Net spin moment per atom and density in a set of crystals that contain platinum

Here we look at 14 crystals that contain platinum. Their net spin moment per atom and density were calculated with PBEsol, using VASP 6.6.1, and are given in the table.

| crystal | net moment per atom (μB) | density (g/cm³) |
|---|---|---|
| Mn2CdPtSb2 (Cm) | 0.00 | 8.52 |
| Al4Co2CuPt (P1) | 0.05 | 7.86 |
| CoPtRu6Si8 (Pm) | 0.03 | 8.51 |
| VPdPt2Si2Ge2 (Pm) | 0.14 | 10.28 |
| NiCu2Pt (F-43m) | 0.11 | 12.97 |
| Al6Co2NiCuPt2 (Pmm2) | 0.10 | 8.63 |
| MnCoNi5Pt (Immm) | 1.09 | 11.04 |
| Co4Ni3PtB4 (Amm2) | 0.25 | 10.12 |
| Fe4Ni3Pt (I4/mmm) | 1.60 | 10.71 |
| Ni4Cu5Pt (P4/mmm) | 0.11 | 10.96 |
| MnAgPtPb (P4/nmm) | 1.04 | 13.09 |
| Co2NiPtB2 (Fmm2) | 0.22 | 11.64 |
| Fe2NiPt (I4/mmm) | 1.60 | 12.51 |
| Co2NiCuPt2 (Pmm2) | 0.83 | 14.22 |

Looking at the density, the two ends are Co2NiCuPt2 (14.22 g/cm³) and Al4Co2CuPt (7.86 g/cm³). In general, the net spin moment per atom and the density go up together, although not in every case. This does not hold for Fe4Ni3Pt and NiCu2Pt, though: the net spin moment per atom of Fe4Ni3Pt is larger (1.60 μB compared with 0.11 μB), yet its density is lower than that of NiCu2Pt (10.71 g/cm³ compared with 12.97 g/cm³).